Crystals of space group Cm and their calculated density, mean nearest-neighbour distance and formation energy

The following table gives calculated values of density, mean nearest-neighbour distance and formation energy for 10 crystals of space group Cm. The calculations were carried out in the unnamed code at the PBEsol level. The mean atomic mass listed for each crystal follows from its formula alone and does not come from the calculations.

```
crystal     mean atomic mass (u)  density (g/cm³)  mean nearest-neighbour distance (Å)  formation energy (eV/atom)
Si3Ge2C                     40.3            3.942                                 2.10                       0.227
HfTa                       179.7           15.290                                 2.84                       0.118
GaIn4Sb2P3                  86.5            5.220                                 2.53                      -0.134
Ta3Nb4VC8                   66.3            9.950                                 2.20                      -0.205
Ga5SbAs4                    77.0            5.383                                 2.47                      -0.262
Ta3W3C5                    104.9           15.405                                 2.14                      -0.312
MgZn4Cd3O8                  46.9            5.893                                 2.00                      -1.427
Zr2Ti3MoN6                  42.2            6.833                                 2.11                      -1.633
Mg3Al2SnO8                  26.7            4.136                                 1.92                      -2.633
Hf2NbWO8                    63.5            8.230                                 2.00                      -2.795
```

The calculated mean nearest-neighbour distance reaches its largest value for HfTa, namely 2.84 Å, and its smallest for Mg3Al2SnO8, namely 1.92 Å. On the whole, the mean nearest-neighbour distance is larger where the mean atomic mass is higher, even if not every pair of crystals follows this pattern. An exception to the trend appears when Ta3W3C5 is compared with Ga5SbAs4. The mean atomic mass of Ta3W3C5, 104.9 u, is higher than that of Ga5SbAs4, 77.0 u, and still its mean nearest-neighbour distance is smaller, 2.14 Å against 2.47 Å.